**Data set of point defects in crystals that contain sulfur: maximum atomic spin moment and gap between filled and empty levels**

This table lists the maximum atomic spin moment and gap between filled and empty levels of 13 point defects in crystals that contain sulfur. All values were calculated with HSE06 in VASP. Before these calculations, all structures had been relaxed with PBE.

| crystal | crystal structure | defect | max. spin moment of an atom (μB) | gap between filled and empty levels (eV) |
|---|---|---|---|---|
| AgBiP2S6 | – | Pb-doped, sheet, cell of 30 atoms | 0.1 | 0.386 |
| HfS2 | – | I-doped, sheet, cell of 36 atoms | 0.1 | 0.069 |
| GaInS2 | – | Ga vacancy, sheet, cell of 35 atoms | 0.1 | 0.173 |
| MoS2 | – | Ta-doped, sheet, cell of 36 atoms | 0.1 | 0.341 |
| TiSn2S6 | – | Sb-doped, sheet, cell of 27 atoms | 0.2 | 0.362 |
| Zn3SeS2 | Cm | P-doped, cell of 36 atoms | 0.2 | 0.339 |
| Zn2SeS | P3m1 | As-doped, +1% biaxial strain in the (0001) plane, cell of 36 atoms | 0.2 | 0.330 |
| Sn3Se4S2 | – | Ga-doped, sheet, cell of 27 atoms | 0.2 | 0.091 |
| Al2SeS | – | P-doped, sheet, cell of 36 atoms | 0.3 | 1.259 |
| RbLaS2 | R-3m | La-on-Rb antisite, −2% biaxial strain in the (0001) plane, cell of 28 atoms | 0.3 | 0.251 |
| GaS | – | S-on-Ga antisite, sheet, cell of 36 atoms | 0.4 | 0.816 |
| ZnS | wurtzite | 25% Fe | 3.6 | 0.000 |
| Cr4AlCuS8 | F-43m | S vacancy (next to 3 Cr and 1 Cu), cell of 27 atoms | 3.6 | 0.361 |

We see no clear connection between the maximum atomic spin moment and the gap between filled and empty levels of these crystals.